Calculated net spin moment per atom and density of states near the Fermi level for sheets that contain vanadium

We calculated the net spin moment per atom and density of states near the Fermi level of 9 sheets that contain vanadium with r2SCAN, using VASP. The table shows the results. The calculations used crystal structures that had been relaxed beforehand with PBE+D3(BJ).

```
crystal            form  net moment per atom (μB)  DOS within 0.2 eV of the Fermi level (states/eV per atom)
VS2            4 layers                      0.32                                                       0.13
TaVSnS6        2 layers                      0.20                                                       0.53
HfVTe4         2 layers                      0.26                                                       0.35
ZrVTe2Se2  single layer                      0.26                                                       0.35
ZrHfVTe6       2 layers                      0.20                                                       0.36
VSnSeS3        2 layers                      0.16                                                       0.43
VMo2Se2S4      2 layers                      0.08                                                       0.22
VMoTeS3        2 layers                      0.14                                                       0.36
VSe2           2 layers                      0.34                                                       0.43
```

For these crystals, knowing the net spin moment per atom says little about the density of states near the Fermi level. The net spin moment per atom ranges from 0.08 μB for VMo2Se2S4 to 0.34 μB for VSe2.